Computed change in volume per atom and distance to the site's neighbours of point defects in crystals that contain germanium

The table lists 14 point defects in crystals that contain germanium. For each, the change in volume per atom and distance to the site's neighbours come from PBEsol calculations run in VASP 6.6.1.

```
crystal     crystal structure                      defect  change in volume (%)  mean distance to neighbours (Å)
SiGeO4                   Cmmm  Ti-doped, cell of 24 atoms                  1.54                             1.92
Ti2SiGe                 P-6m2                    12.5% As                 -0.05                             2.57
HgGeN2                   P3m1                    11.1% Li                 -2.42                             2.06
Si3Ge2SnN8                 Pm  Al-doped, cell of 28 atoms                  0.44                             1.87
Mg2Ge            antifluorite  Sb-doped, cell of 24 atoms                  2.42                             2.93
Si2Ge3Sn                 P3m1  Bi-doped, cell of 24 atoms                  3.15                             2.72
Mg2SiGeN4                P2_1  Al-doped, cell of 32 atoms                  1.49                             1.87
CdGeAs2                 I-42d                      25% Ga                 -0.70                             2.49
Si9GeC2                    Pm   P-doped, cell of 24 atoms                  1.42                             2.09
SiGe3O8                   R-3  Al-doped, cell of 24 atoms                 -0.29                             1.94
In2Ge2O7                 C2/m  Sb-doped, cell of 33 atoms                  2.49                             1.93
GeSeS                      Cc                    12.5% Sb                 -0.59                             2.65
Si5GeSn2                   Cm                      10% Al                  1.25                             2.49
Si3Ge                    Pmma   P-doped, cell of 32 atoms                 -0.80                             2.34
```

I see no clear link between the change in volume per atom and the distance to the site's neighbours here.